**Crystals that contain selenium: elastic constant C12, longitudinal speed of sound, minimum optical phonon frequency and volume per atom**

Listed below are 12 crystals that contain selenium. For each, the elastic constant C12, longitudinal speed of sound, minimum optical phonon frequency and volume per atom were obtained by calculation with r2SCAN in GPAW.

```
crystal,structure,C12 (GPa),longitudinal speed of sound (km/s),min. optical phonon at Γ (cm⁻¹),volume per atom (Å³)
Mg2AlAgSe4,I-42m,47,4.4,45.57,25.50
Cd2SeS,R3m,45,3.9,37.35,26.98
CdSe,wurtzite,44,3.6,31.87,28.76
Hg4TeSe3,P-43m,42,2.9,15.89,31.23
ZnCd2Te2Se,P3m1,34,3.5,29.89,30.62
ZnCdSe2,P-4m2,31,4.0,53.61,25.52
Cd2HgTe2Se,I-4m2,26,3.1,24.12,33.02
Zn3Te2Se,I-4m2,24,4.0,55.33,26.35
CsKMgSe2,P-4m2,23,3.3,51.84,34.26
Na3BiSe4,I-43m,16,2.4,50.33,26.79
NaCuSe,P4/nmm,15,4.0,45.97,18.79
KNaSe,P4/nmm,15,3.8,86.62,31.42
```

The highest longitudinal speed of sound in the table belongs to Mg2AlAgSe4, with 4.4 km/s, and the lowest to Na3BiSe4, with 2.4 km/s. A larger volume per atom goes, as a rule, with a lower longitudinal speed of sound. A counterexample is provided by KNaSe and Na3BiSe4. The volume per atom is 31.42 Å³ for KNaSe and 26.79 Å³ for Na3BiSe4, so that of KNaSe is larger. The longitudinal speed of sound is 3.8 km/s for KNaSe and 2.4 km/s for Na3BiSe4, so that of KNaSe is higher.